Point defects in crystals that contain magnesium compared by distance to the site's neighbours and change in volume per atom

For 17 point defects in crystals that contain magnesium we computed the distance to the site's neighbours and change in volume per atom at the SevenNet-0+D3(BJ) level in SevenNet 0.13.0. The results are given in the following table.

```
crystal      crystal structure                                                               defect  mean distance to neighbours (Å)  change in volume (%)
MgZnO2                    R-3m  F-doped, −1.5% biaxial strain in the (0001) plane, cell of 52 atoms                             2.24                   0.9
MgS                  rock salt                                           As-doped, cell of 54 atoms                             2.60                   0.9
Mg5ZnO6                   Cmmm                                           Au-doped, cell of 48 atoms                             2.31                   2.4
Mg2Zn4Te3S3               P3m1                                            P-doped, cell of 36 atoms                             2.42                   0.2
MgZn4O5                    R3m                                                              6.67% N                             2.00                   0.5
MgCdS2O8                  Amm2                                                              12.5% N                             1.56                  -0.6
CaMg2As2                 P-3m1                                           Se-doped, cell of 30 atoms                             2.86                  -0.4
MgTe                  wurtzite                                           Ge-doped, cell of 36 atoms                             2.60                  -0.5
MgCl2                     R-3m                     12.5% Se, +2% biaxial strain in the (0001) plane                             2.70                  -0.7
MgZnSiO4            I2_12_12_1                                           Ga-doped, cell of 28 atoms                             1.92                   0.8
Mg2Hg2Te3Se               Pmm2                                                             16.7% Sb                             2.74                  -0.2
MgCd5TeSe5                  Cm                                           Zn-doped, cell of 36 atoms                             2.49                  -1.3
MgZn3O4                   P3m1                                           Au-doped, cell of 32 atoms                             2.22                   2.1
MgZn2CdO4                   Pm                                                             12.5% Cu                             2.04                  -0.2
Mg2SiGeN4                   Pc                                           Ga-doped, cell of 32 atoms                             1.94                   2.1
MgTiO3                     R-3                                                              8.33% P                             2.53                   8.1
Mg2OsH6                  Fm-3m                                           Sr-doped, cell of 36 atoms                             2.43                   4.7
```

Of all the crystals listed, Se-doped CaMg2As2 has the largest distance to the site's neighbours at 2.86 Å, while MgCdS2O8 with 12.5% N has the smallest at 1.56 Å. The distance to the site's neighbours does not follow the change in volume per atom in any obvious way here. If we take only the 8 crystals that contain oxygen, the mean distance to the site's neighbours is 2.10 Å. For the rest it is 2.53 Å.